Calculated defect formation energy and maximum gap near the Fermi level of point defects in crystals that contain sulfur

Below are 17 point defects in crystals that contain sulfur. For each, defect formation energy and maximum gap near the Fermi level were calculated with PBE+D3(BJ), using GPAW 26.7.0.

```
crystal     crystal structure                                                                               defect  defect formation energy (eV)  max. gap near the Fermi level (eV)
Ga2TeS                  P-6m2          Ga interstitial, +1.5% biaxial strain in the (0001) plane, cell of 33 atoms                         1.023                               0.265
PtSnSe2S2                P2/m                                                   S-on-Se antisite, cell of 24 atoms                        −0.168                               0.375
Sb2S3                    R-3m  S vacancy (3-fold site), −0.5% biaxial strain in the (0001) plane, cell of 34 atoms                         0.911                               0.393
W3MoS8                   Pmm2                                            S vacancy (site 1 of 4), cell of 23 atoms                         3.492                               0.413
In4Se3S                  P3m1                                     S-on-Se antisite (site 3 of 3), cell of 32 atoms                        −0.250                               0.480
W2Mo2SeS7                  Cm                                            S vacancy (site 4 of 7), cell of 23 atoms                         3.566                               0.543
Ga2SeS                   P3m1                                           Se vacancy (site 1 of 4), cell of 47 atoms                         2.518                               0.575
HfSnSe2S2                P3m1                                    Se-on-S antisite (next to 3 Sn), cell of 24 atoms                         0.270                               0.629
Mo2Se3S                  P3m1                                                   Se-on-S antisite, cell of 24 atoms                         0.460                               0.659
WSeS                     P3m1                                           Se vacancy (site 4 of 4), cell of 35 atoms                         2.829                               0.686
Sn2SeS3                  C2/m                                     S-on-Sn antisite (site 3 of 3), cell of 24 atoms                         2.887                               0.712
HfPtS4                   P2/m                Pt vacancy, +1.6% biaxial strain in the (100) plane, cell of 23 atoms                         4.098                               0.744
WMo3S8                  P-6m2                                     W-on-Mo antisite (site 2 of 2), cell of 48 atoms                         0.143                               0.763
WMo3Se2S6               P-6m2                                     W-on-Mo antisite (site 1 of 2), cell of 36 atoms                         0.141                               0.765
Ga3InSe2S2               P3m1                                    S-on-Se antisite (next to 3 In), cell of 32 atoms                        −0.409                               0.857
GaS                  P6_3/mmc                                                   S-on-Ga antisite, cell of 32 atoms                         1.148                               0.993
ZnCdP2S6                   C2                                      P-on-S antisite (site 2 of 3), cell of 30 atoms                         2.086                               1.450
```

In this table, the maximum gap near the Fermi level does not follow the defect formation energy in any clear way. The P-on-S antisite in ZnCdP2S6 has the largest maximum gap near the Fermi level in the table, 1.450 eV. The smallest maximum gap near the Fermi level belongs to the Ga interstitial in Ga2TeS, with 0.265 eV.

Conditions: neutral defects, with atoms exchanged with the pure elements.